The table lists the substitution energy and density of states near the Fermi level of 7 point defects in crystals that contain gallium, calculated with PBE in GPAW.

```
crystal     crystal structure                      defect  substitution energy (eV)  DOS within 0.4 eV of the Fermi level (states/eV per atom)
GaSn                    I-4m2  Zn-doped, cell of 32 atoms                     0.385                                                        0.5
SrGa2H2                 P-3m1  Ba-doped, cell of 40 atoms                    -0.139                                                        0.1
Ga3Sb2As                 P3m1  Mg-doped, cell of 24 atoms                     0.326                                                        0.1
GaRu3                P6_3/mmc  Al-doped, cell of 24 atoms                    -0.598                                                        1.3
Nb3Ga                   Pm-3n  Pb-doped, cell of 32 atoms                     1.225                                                        1.2
Ga4FeAgSe8                 C2  Bi-doped, cell of 28 atoms                     1.102                                                        0.3
Ga3SbS4                I4/mmm  As-doped, cell of 32 atoms                     0.261                                                        0.4
```

No clear connection between the density of states near the Fermi level and the substitution energy can be seen in this table. The defects are neutral, and their energies are given for atoms exchanged with the pure elements.